Crystals of space group R-3m that contain silicon: density of states near the Fermi level and formation energy

In this section we look at 9 crystals of space group R-3m that contain silicon, whose density of states near the Fermi level and formation energy were calculated with LDA in VASP and are given in the table below. Only the mean atomic mass stands apart from the calculated values, because it is determined by the formula.

```
crystal     DOS within 0.2 eV of the Fermi level (states/eV per atom)  formation energy (eV/atom)  mean atomic mass (u)
CaSi2                                                            0.18                       -0.46                 32.08
CoNiSi4                                                          0.18                       -0.58                 38.33
CdSiN2                                                           0.20                        0.26                 42.13
CoPdSi4                                                          0.17                       -0.47                 46.28
Ti2NiRuSi2                                                       0.60                       -0.44                 51.94
CoPtSi4                                                          0.18                       -0.57                 61.06
Ru6SiGe                                                          1.13                        0.09                 88.39
FeNiPt2Si2                                                       0.59                       -0.26                 93.48
NiPt2IrSi2                                                       0.60                       -0.15                116.21
```

The table suggests that the formation energy generally follows the density of states near the Fermi level: crystals whose density of states near the Fermi level is higher mostly have a formation energy that is higher too. Looking closely, Ti2NiRuSi2 and CdSiN2 do not fit the pattern. The density of states near the Fermi level is 0.60 states/eV per atom for Ti2NiRuSi2 and 0.20 states/eV per atom for CdSiN2, while the formation energy is -0.44 eV/atom for Ti2NiRuSi2 and 0.26 eV/atom for CdSiN2, so the formation energy of Ti2NiRuSi2 is lower. Along CoNiSi4 0.18 states/eV per atom, CoPdSi4 0.17 states/eV per atom, CoPtSi4 0.18 states/eV per atom, where only one element changes and it descends its group, the density of states near the Fermi level shows no consistent rise or fall.

Whether all of these crystals can be made is not something calculations of this kind reveal, and some exist only on paper.